Calculations with PBE, performed in VASP, yield the band gap and lattice parameter b of the 13 crystals of space group P1 that contain tellurium listed below. Unlike the other columns, the mean atomic mass is obtained from the formula and not from calculation.

```
crystal        mean atomic mass (u)  band gap (eV)  b (Å)
Li3TaTe4O12                    45.2           3.05  6.574
Li3NbTe4O12                    40.8           3.01  6.580
Li3SbTe4O12                    42.2           2.42  6.580
Li3VTe4O12                     38.7           1.94  6.539
LiCuAgTeS3I                    66.1           1.05  5.864
TeSe8                          84.4           0.85  6.817
W2MoTeO12                      49.0           0.78  7.460
Hf2Sn2Te3Se4S                 110.4           0.57  7.220
HgCdTe2                       142.1           0.34  8.044
Pb4AsTe2Br                    154.9           0.26  9.132
GeSnTeSe                       99.5           0.22  6.212
ZrVTeS7                        49.4           0.00  5.785
TaVTeSe7                       91.2           0.00  6.090
```

The mean atomic mass and the band gap tend to move in opposite directions across the table. An exception is Hf2Sn2Te3Se4S compared with ZrVTeS7. Although Hf2Sn2Te3Se4S has the higher mean atomic mass, 110.4 u against 49.4 u, its band gap of 0.57 eV is larger than the 0.00 eV of ZrVTeS7.

The band gap increases throughout the series Li3VTe4O12 1.94 eV, Li3NbTe4O12 3.01 eV, Li3TaTe4O12 3.05 eV, whose members differ only by one element descending its group. Averaged over the 5 crystals that contain lithium, the band gap is 2.29 eV, compared with 0.38 eV for the others.